**Crystals that contain sulfur: mean nearest-neighbour distance, minimum direct gap and minimum optical phonon frequency**

We calculated the mean nearest-neighbour distance, minimum direct gap and minimum optical phonon frequency of 9 crystals that contain sulfur with PBEsol, using the unnamed plane-wave code. The results are given in the table.

| crystal | structure | mean nearest-neighbour distance (Å) | minimum direct gap (eV) | min. optical phonon at Γ (cm⁻¹) |
|---|---|---|---|---|
| Mg2TeS | P3m1 | 2.55 | 1.54 | 28 |
| LiTaS3 | R3c | 2.39 | 0.56 | -43 |
| MgCd2SeS2 | Imm2 | 2.49 | 1.48 | 52 |
| Mg5CdS6 | C2/m | 2.58 | 2.00 | 100 |
| Nb2S5 | Pbam | 2.29 | 0.40 | -39 |
| Cd6SeS5 | P-62m | 2.69 | 0.51 | 55 |
| AgGaS2 | R-3m | 2.35 | 1.27 | 55 |
| Zn2Cd4SeS5 | P3m1 | 2.44 | 0.65 | 24 |
| NbSbS4 | I-4 | 2.33 | 0.64 | -40 |

Crystals with a larger mean nearest-neighbour distance mostly have a higher minimum optical phonon frequency as well. The tendency does not hold for Mg2TeS and AgGaS2. Although the mean nearest-neighbour distance of Mg2TeS is larger (2.55 Å against 2.35 Å), its minimum optical phonon frequency is lower (28 cm⁻¹ against 55 cm⁻¹). LiTaS3 and Nb2S5 are also an exception. LiTaS3 has the larger mean nearest-neighbour distance (2.39 Å against 2.29 Å), yet its minimum optical phonon frequency is lower (-43 cm⁻¹ against -39 cm⁻¹). The mean nearest-neighbour distance ranges from 2.29 Å for Nb2S5 to 2.69 Å for Cd6SeS5. We report imaginary phonon frequencies as negative values. Their presence indicates that the structure does not remain stable in this form.